Gap between filled and empty levels and defect formation energy, point defects in crystals that contain selenium

Entries: 17 point defects in crystals that contain selenium. For each, gap between filled and empty levels and defect formation energy as calculated with r2SCAN+D3(BJ) (GPAW).

```
crystal     crystal structure                                                defect  gap between filled and empty levels (eV)  defect formation energy (eV)
Hf2Pt2SeS7                 Cm                     Hf interstitial, cell of 25 atoms                                     0.376                        −2.505
ZrHfSe2S2                  Pm                     Hf interstitial, cell of 25 atoms                                     0.000                        −1.246
AlSe                     C2/m                     Se interstitial, cell of 37 atoms                                     2.014                        −0.390
WMo3SeS7                   Cm      Se-on-S antisite (site 7 of 7), cell of 24 atoms                                     0.954                         0.540
Mo4TeSe4S3                 Pm     Te-on-Se antisite (site 1 of 4), cell of 24 atoms                                     0.694                         0.875
PtSn3Se8                 P2/m                     Pt interstitial, cell of 25 atoms                                     0.220                         1.054
SnSe2               CdI2 type                          Sn vacancy, cell of 26 atoms                                     0.358                         2.104
Sn4SeS7                    Cm             S vacancy (site 3 of 7), cell of 23 atoms                                     0.741                         2.126
In4Se3S                  P3m1            Se vacancy (site 3 of 3), cell of 31 atoms                                     0.621                         2.627
Ga2TeSe                P6_3mc                          Te vacancy, cell of 31 atoms                                     0.231                         2.642
WSeS                       Pm            Se vacancy (site 4 of 4), cell of 23 atoms                                     0.631                         2.948
Mo4Se5S3                   Cm            Se vacancy (site 2 of 5), cell of 23 atoms                                     0.321                         2.970
In2TeSe                  P3m1            Se vacancy (site 1 of 2), cell of 31 atoms                                     0.385                         3.047
GaIn3Se3S                P3m1  In vacancy (next to 1 In and 3 Se), cell of 31 atoms                                     0.000                         3.258
Mo2TeSeS2                P3m1   Mo vacancy (next to 3 S and 3 Se), cell of 23 atoms                                     0.000                         5.953
ZrHf2Se2S4               C2/m                   Se-on-Hf antisite, cell of 27 atoms                                     1.266                         6.049
HfSe2               CdI2 type                          Hf vacancy, cell of 26 atoms                                     0.876                         7.204
```

Gap between filled and empty levels versus defect formation energy: no discernible pattern. The Mo vacancy in Mo2TeSeS2 and the Se-on-Hf antisite in ZrHf2Se2S4: nearly equal defect formation energy (5.953 eV, 6.049 eV), clearly different gap between filled and empty levels (0.000 eV, 1.266 eV).

Reference for the defect energies is the pure elements, with which atoms are exchanged. All defects are neutral.